This table gives gap between filled and empty levels and change in volume per atom for 8 point defects in crystals that contain titanium. They were computed in the unnamed code at the HSE06 level.

\begin{tabular}{lrrrr}
\hline
crystal & crystal structure & defect & gap between filled and empty levels (eV) & change in volume (\%) \\
\hline
PbTiO3 & P4mm & 12.5\% V & 3.25 & 0.5 \\
Sr3Ti2O7 & I4/mmm & Se-doped, cell of 48 atoms & 2.68 & 4.0 \\
TiO2 & P4\_2/mnm & Se-doped, cell of 48 atoms & 2.57 & 4.2 \\
BaTiS4 & C2/c & Zr-doped, cell of 48 atoms & 2.35 & 1.0 \\
TiS2 & I4\_1/amd & Zr-doped, cell of 24 atoms & 0.35 & 2.6 \\
TiFe4Si3 & P4/mmm & As-doped, cell of 32 atoms & 0.00 & 1.0 \\
SrTiO3 & I4/mcm & Bi-doped, cell of 40 atoms & 0.00 & 3.7 \\
BaTiO3 & R3m & Lu-doped, cell of 45 atoms & 0.00 & -0.9 \\
\hline
\end{tabular}

The gap between filled and empty levels and the change in volume per atom show no clear relation in this table. Se-doped TiO2 has the largest change in volume per atom, 4.2 %, while Lu-doped BaTiO3 has the smallest, −0.9 %.